### Calculated change in volume per atom, distance to the site's neighbours and maximum gap near the Fermi level of point defects in crystals that contain sulfur

For 12 point defects in crystals that contain sulfur, the change in volume per atom, distance to the site's neighbours and maximum gap near the Fermi level were calculated with PBEsol, using Quantum ESPRESSO 7.5. The values are collected below.

| crystal | crystal structure | defect | change in volume (%) | mean distance to neighbours (Å) | max. gap near the Fermi level (eV) |
|---|---|---|---|---|---|
| ScTlS2 | P6_3/mmc | N-doped, cell of 32 atoms | −2.210 | 2.06 | 0.83 |
| NaCrS2 | R-3m | Ni-doped, cell of 28 atoms | −0.947 | 2.34 | 0.38 |
| ZnHgS2 | P3m1 | Li-doped, cell of 36 atoms | −2.070 | 2.35 | 0.67 |
| Cd3Se2S | P3m1 | Al-doped, cell of 36 atoms | −0.267 | 2.43 | 0.56 |
| CoSbS | P2_13 | 25% Ni | 1.470 | 2.44 | 0.37 |
| Cd2SeS | P-4m2 | 12.5% Mn | −2.125 | 2.46 | 0.37 |
| Cu2ZnSnS4 | I-4 | Se-doped, cell of 40 atoms | −0.175 | 2.47 | 0.37 |
| CdS | Imm2 | 6.25% As, +0.75% biaxial strain in the (110) plane | 0.383 | 2.57 | 0.67 |
| Hf4S7O | P1 | 7.14% Cl | −0.064 | 2.64 | 1.10 |
| Cd3SeS2 | P3m1 | Te-doped, cell of 36 atoms | 1.173 | 2.76 | 0.41 |
| Zn2BeHg3S6 | Cm | 8.33% I | 6.840 | 2.84 | 0.38 |
| CaLa2S4 | I-42d | Na-doped, cell of 28 atoms | −0.028 | 3.02 | 1.99 |

On the whole, the change in volume per atom rises with the distance to the site's neighbours: where the distance to the site's neighbours is larger, the change in volume per atom tends to be larger too. Hf4S7O with 7.14% Cl and CoSbS with 25% Ni go the other way. Although the distance to the site's neighbours of Hf4S7O with 7.14% Cl is larger (2.64 Å versus 2.44 Å), its change in volume per atom of −0.064 % is smaller than the 1.470 % found for CoSbS with 25% Ni. The distance to the site's neighbours is largest for Na-doped CaLa2S4 (3.02 Å) and smallest for N-doped ScTlS2 (2.06 Å).